A table of point defects in crystals that contain aluminium with their outward shift of the neighbours and maximum shift of a host atom

Calculations with r2SCAN in the unnamed plane-wave code supply the outward shift of the neighbours and maximum shift of a host atom of 14 point defects in crystals that contain aluminium, and these values make up the table below.

```
crystal        crystal structure                                                defect  mean outward shift of neighbours (Å)  max. shift of a host atom (Å)
YSc3AlN5                     R3m             N vacancy (site 5 of 5), cell of 29 atoms                                   0.1                          0.103
ZrAl3                     I4/mmm     Zr-on-Al antisite (site 1 of 3), cell of 40 atoms                                   0.0                          0.084
Sr2AlMoO6                  Fm-3m                           O vacancy, cell of 39 atoms                                   0.0                          0.130
MgAl3B8                     Pmmm            Al vacancy (site 1 of 2), cell of 47 atoms                                   0.0                          0.114
ScAlN2                    Pna2_1             N vacancy (site 2 of 2), cell of 31 atoms                                   0.0                          0.117
SrAl2                cubic Laves                          Sr vacancy, cell of 47 atoms                                   0.0                          0.188
AlCu                        C2/m  Al vacancy (next to 6 Al and 6 Cu), cell of 29 atoms                                   0.0                          0.125
AlGaAsN                     P3m1                   Al-on-Ga antisite, cell of 36 atoms                                  −0.1                          0.081
Al5Ga3AsP7                   R3m            Ga vacancy (site 2 of 3), cell of 47 atoms                                  −0.1                          0.106
Al3In4Sb7                     Cm            Al vacancy (site 1 of 3), cell of 41 atoms                                  −0.3                          0.305
Al3In3Sb5As                 Pmm2            Sb vacancy (site 1 of 5), cell of 23 atoms                                  −0.3                          0.911
Al6InSb7                     R3m            Sb vacancy (site 1 of 7), cell of 41 atoms                                  −0.3                          0.779
Al2PN                       P3m1                     N-on-P antisite, cell of 72 atoms                                  −0.3                          0.359
Al3In3Sb2AsP3               Pmm2   Al vacancy (next to 3 P and 1 Sb), cell of 47 atoms                                  −0.5                          2.195
```

The maximum shift of a host atom is largest for the Al vacancy in Al3In3Sb2AsP3, which reaches 2.195 Å, and smallest for the Al-on-Ga antisite in AlGaAsN, which has 0.081 Å. A general tendency may be observed here: the larger the maximum shift of a host atom, the smaller, as a rule, the outward shift of the neighbours. The tendency does not hold in every case. Compare the O vacancy in Sr2AlMoO6 and the Al-on-Ga antisite in AlGaAsN: the former has the larger maximum shift of a host atom (0.130 Å against 0.081 Å), but its outward shift of the neighbours is larger (0.0 Å against −0.1 Å). Consider, too, the Sr vacancy in SrAl2 and the Ga vacancy in Al5Ga3AsP7. Here the Sr vacancy in SrAl2 has the larger maximum shift of a host atom, 0.188 Å against 0.106 Å, while its outward shift of the neighbours of 0.0 Å is larger than that of the Ga vacancy in Al5Ga3AsP7 (−0.1 Å). The mean maximum shift of a host atom is 1.047 Å among the 4 crystals that contain indium and 0.141 Å among the rest.